## Table of films with (001) faces with maximum atomic spin moment and density of states near the Fermi level

The following table holds maximum atomic spin moment and density of states near the Fermi level of 7 films with (001) faces, as computed with r2SCAN+rVV10 in the unnamed code. Before these calculations, another method, PBEsol, relaxes the crystal structures.

| crystal | crystal structure | film | max. spin moment of an atom (μB) | DOS within 0.2 eV of the Fermi level (states/eV per atom) |
|---|---|---|---|---|
| LaMnSi2(001) | Cmcm | 10.0 Å | 3.165 | 0.44 |
| TiCr2S4(001) | C2/m | 5.3 Å | 2.675 | 0.41 |
| Ti2CrN3(001) | Immm | 4.4 Å | 2.122 | 0.34 |
| CoNiRu(001) | P2_1/m | 12.3 Å | 1.998 | 1.23 |
| Co2Cu(001) | P2/m | 12.1 Å | 1.968 | 0.64 |
| CoRu(001) | Cmcm | 11.7 Å | 1.856 | 1.25 |
| Co3B(001) | Pnma | 6.5 Å | 1.811 | 0.73 |

Among these crystals, CoRu(001) shows the highest density of states near the Fermi level (1.25 states/eV per atom), while Ti2CrN3(001) shows the lowest (0.34 states/eV per atom). We see a general tendency for a higher density of states near the Fermi level to go with a smaller maximum atomic spin moment.

Compare LaMnSi2(001) with Ti2CrN3(001): the density of states near the Fermi level of LaMnSi2(001) is higher (0.44 states/eV per atom against 0.34 states/eV per atom), and still its maximum atomic spin moment is larger, at 3.165 μB against 2.122 μB. For the 4 entries that contain cobalt, the mean density of states near the Fermi level comes to 0.96 states/eV per atom. The other entries give 0.40 states/eV per atom.